For 7 crystals that contain magnesium, the table gives the volume per atom and density as calculated with PET-OMAD-S in UPET. Unlike the other columns, the mean atomic mass is fixed by the formula alone.

\begin{tabular}{lrrrr}
\hline
crystal & structure & volume per atom (Å³) & density (g/cm³) & mean atomic mass (u) \\
\hline
MgHg4Te5 & I-4m2 & 34.4 & 7.076 & 146.5 \\
MgPd3 & Cmmm & 14.9 & 9.566 & 85.9 \\
MgSc2AlAg4 & P4/nmm & 17.8 & 6.678 & 71.6 \\
MgCd5SeS5 & P3m1 & 24.9 & 4.584 & 68.8 \\
MgZnCd2O4 & Cm & 13.9 & 5.647 & 47.3 \\
MgSnO2 & P2\_1/m & 16.1 & 4.527 & 43.8 \\
Mg3ZnF8 & Immm & 11.2 & 3.601 & 24.2 \\
\hline
\end{tabular}

In the table, the highest density belongs to MgPd3 (9.566 g/cm³) and the lowest density to Mg3ZnF8 (3.601 g/cm³). The mean atomic mass and the density tend to increase together across the table. The tendency does not hold for MgHg4Te5 and MgPd3: the mean atomic mass of MgHg4Te5 is higher (146.5 u against 85.9 u), but its density, 7.076 g/cm³, is lower than that of MgPd3, 9.566 g/cm³. MgHg4Te5 owes its lower density relative to MgPd3 to the room its atoms take up: 34.4 Å³ per atom, compared with 14.9 Å³. Since density is mass per atom over volume per atom, this outweighs the heavier atoms.